The densities of states near the Fermi level of crystals of space group C2/m, as calculated

Here are 7 crystals of space group C2/m with their densities of states near the Fermi level, calculated with LDA using FLEUR MaX-R8.1. All structures had been relaxed beforehand with r2SCAN+D3(BJ). As for the mean atomic mass, that is taken from the formula rather than calculated.

```json
[
  {"crystal": "NbSnSe4", "mean atomic mass (u)": 87.9, "DOS within 0.2 eV of the Fermi level (states/eV per atom)": 0.441},
  {"crystal": "NbSnTe4", "mean atomic mass (u)": 120.3, "DOS within 0.2 eV of the Fermi level (states/eV per atom)": 0.435},
  {"crystal": "TaPt2Te6", "mean atomic mass (u)": 148.5, "DOS within 0.2 eV of the Fermi level (states/eV per atom)": 0.520},
  {"crystal": "AgAuS2", "mean atomic mass (u)": 92.2, "DOS within 0.2 eV of the Fermi level (states/eV per atom)": 0.128},
  {"crystal": "HfTeSe", "mean atomic mass (u)": 128.4, "DOS within 0.2 eV of the Fermi level (states/eV per atom)": 0.134},
  {"crystal": "PdBi2", "mean atomic mass (u)": 174.8, "DOS within 0.2 eV of the Fermi level (states/eV per atom)": 0.368},
  {"crystal": "NbSnS4", "mean atomic mass (u)": 56.6, "DOS within 0.2 eV of the Fermi level (states/eV per atom)": 0.425}
]
```

Of all the crystals here, TaPt2Te6 has the highest density of states near the Fermi level (0.520 states/eV per atom) and AgAuS2 the lowest (0.128 states/eV per atom). As far as this table goes, knowing the density of states near the Fermi level tells you little about the mean atomic mass. Averaged over the 3 crystals that contain niobium, the density of states near the Fermi level comes to 0.434 states/eV per atom. For the rest it is 0.287 states/eV per atom.